Shear modulus, lattice parameter b and lattice parameter c across crystals of space group I2_12_12_1

For 8 crystals of space group I2_12_12_1, the table gives the shear modulus, lattice parameter b and lattice parameter c as calculated with PBE in VASP.

<table>
<tr><th>crystal</th><th>shear modulus (GPa)</th><th>b (Å)</th><th>c (Å)</th></tr>
<tr><td>SiSeS</td><td>16.6</td><td>5.9340</td><td>8.9834</td></tr>
<tr><td>SiTeS</td><td>13.6</td><td>6.4465</td><td>9.4892</td></tr>
<tr><td>GaInAsN</td><td>39.4</td><td>5.4261</td><td>10.6644</td></tr>
<tr><td>AlAgSeS</td><td>18.6</td><td>5.9624</td><td>10.7991</td></tr>
<tr><td>AlGaAsP</td><td>44.5</td><td>5.6187</td><td>11.2526</td></tr>
<tr><td>AlCuAsBr</td><td>13.5</td><td>6.1078</td><td>11.4426</td></tr>
<tr><td>GaInAsP</td><td>35.5</td><td>5.8574</td><td>11.6357</td></tr>
<tr><td>AlGaSbP</td><td>36.5</td><td>5.8503</td><td>11.7693</td></tr>
</table>

Where the lattice parameter b is larger, the shear modulus is usually lower. SiTeS and AlCuAsBr are an exception. With 6.4465 Å against 6.1078 Å, SiTeS has the larger lattice parameter b, yet its shear modulus of 13.6 GPa is higher than the 13.5 GPa of AlCuAsBr.